The following table gives density, formation energy and lattice parameter a for each of 8 crystals of space group P-3 that contain oxygen, as calculated at the MACE-MPA-0 level in MACE.

| crystal | density (g/cm³) | formation energy (eV/atom) | a (Å) |
|---|---|---|---|
| BaLi2MgP2O8 | 3.751 | -2.7743 | 5.0972 |
| K2Si2Pb2O7 | 4.843 | -2.2734 | 5.7282 |
| BaLi2MgAs2O8 | 4.305 | -2.2043 | 5.2467 |
| K2Ge2Pb2O7 | 5.079 | -1.7580 | 5.8537 |
| K2TeO3 | 3.325 | -1.6622 | 6.4148 |
| K3NaTe2O6 | 3.538 | -1.6400 | 6.2343 |
| Na2TeO3 | 3.900 | -1.6113 | 5.8439 |
| KNa3Te2O6 | 3.775 | -1.6042 | 5.9977 |

- The formation energy and the lattice parameter a tend to rise together: a higher formation energy usually comes with a larger lattice parameter a.
- Not every pair follows the rule. For Na2TeO3 the formation energy is -1.6113 eV/atom and for K2TeO3 it is -1.6622 eV/atom, yet the lattice parameter a of Na2TeO3 (5.8439 Å) is smaller than that of K2TeO3 (6.4148 Å).
- Among the entries, 5 contain potassium. Their mean lattice parameter a is 6.0457 Å, compared with 5.3959 Å for the rest.
- Of all entries, BaLi2MgP2O8 shows the smallest lattice parameter a, 5.0972 Å, and K2TeO3 the largest, 6.4148 Å.